**Calculated values: distance to the site's neighbours and maximum gap near the Fermi level of indium-doped crystals**

Calculations with PBEsol in VASP supplied the distance to the site's neighbours and maximum gap near the Fermi level of the 15 indium-doped crystals shown in the table.

```
crystal    crystal structure                      defect  mean distance to neighbours (Å)  max. gap near the Fermi level (eV)
MgZn5O6                 P3m1  In-doped, cell of 36 atoms                           2.0997                               0.548
Zn2CdS3                 P3m1  In-doped, cell of 36 atoms                           2.5413                               1.043
Si3SnC4                 P3m1  In-doped, cell of 32 atoms                           2.1318                               0.769
Al3Ga2As5                R3m  In-doped, cell of 30 atoms                           2.6014                               0.918
Cs2PtBr6               Fm-3m  In-doped, cell of 36 atoms                           2.6865                               1.182
SiGe                    Imm2  In-doped, cell of 30 atoms                           2.5607                               0.334
Al2SiO5                 Pnma  In-doped, cell of 32 atoms                           1.9934                               4.094
AlN                 P6_3/mmc  In-doped, cell of 32 atoms                           2.1322                               2.894
Si5GeSn2               P-42m  In-doped, cell of 32 atoms                           2.5713                               0.266
ZnTe                wurtzite  In-doped, cell of 36 atoms                           2.8658                               0.960
PbCl2                   Pnma  In-doped, cell of 24 atoms                           2.8815                               1.698
AlGaAsP                 Pmm2  In-doped, cell of 32 atoms                           2.5573                               1.114
Al2AsP                   R3m  In-doped, cell of 28 atoms                           2.5598                               1.328
ZnO                 P4_2/mnm  In-doped, cell of 32 atoms                           2.0903                               0.467
Zn3CdS4                P-43m  In-doped, cell of 32 atoms                           2.5314                               1.551
```

Among the crystals listed, In-doped Al2SiO5 has the largest maximum gap near the Fermi level, at 4.094 eV, and In-doped Si5GeSn2 the smallest maximum gap near the Fermi level, at 0.266 eV. Across the table, the maximum gap near the Fermi level and the distance to the site's neighbours vary without a recognizable connection.